Crystals of space group P3m1 that contain tin: density, lattice parameter a and formation energy

The table lists the density, lattice parameter a and formation energy of 9 crystals of space group P3m1 that contain tin, calculated with r2SCAN+D3(BJ)-ATM in the unnamed plane-wave code.

```
crystal,density (g/cm³),a (Å),formation energy (eV/atom)
TiNb2SnS8,4.12,3.46,-1.14
ZrNb2SnS8,4.24,3.53,-1.20
WSnSeS3,6.31,3.41,-0.46
SnSeS,5.11,3.75,-0.50
Si2GeSnC2,4.89,3.49,0.35
HfNb2SnS8,4.82,3.52,-1.21
SiGe4Sn,5.04,4.08,0.06
HfSn2Se3S3,5.62,3.73,-0.91
TiSn2Se3S3,4.84,3.67,-0.79
```

Comparing lattice parameter a with density across the table reveals no clear trend. In terms of lattice parameter a, SiGe4Sn (4.08 Å) and WSnSeS3 (3.41 Å) mark the two ends of the range.